r2SCAN calculations in VASP gave the effective electron mass and mean nearest-neighbour distance listed here for 13 single layers.

```
crystal     electron mass (mₑ)  mean nearest-neighbour distance (Å)
MgSn3O4                  0.761                               2.0882
InF                      0.459                               2.3036
VReS4                    0.528                               2.3473
Ga2TeS                   0.220                               2.4699
HgCl2                    0.656                               2.5289
ZrHfS4                   0.572                               2.5483
Sb2Te2S                  0.172                               2.6857
As2Te3                   0.140                               2.6957
In2BrCl                  0.380                               2.8701
PbCl2                    0.440                               2.9188
GeSnBi4Te8               0.118                               3.0529
SnSb2Te4                 0.113                               3.0659
TlI                      0.262                               3.2931
```

MgSn3O4 has the largest effective electron mass in the table, 0.761 mₑ, and SnSb2Te4 the smallest, 0.113 mₑ. Where the mean nearest-neighbour distance is larger, the effective electron mass tends to be smaller. HgCl2 goes against this: its mean nearest-neighbour distance is larger than that of InF (2.5289 Å against 2.3036 Å), yet its effective electron mass is larger (0.656 mₑ against 0.459 mₑ). For the 5 crystals that contain tellurium, the effective electron mass averages 0.153 mₑ. For the others it averages 0.507 mₑ.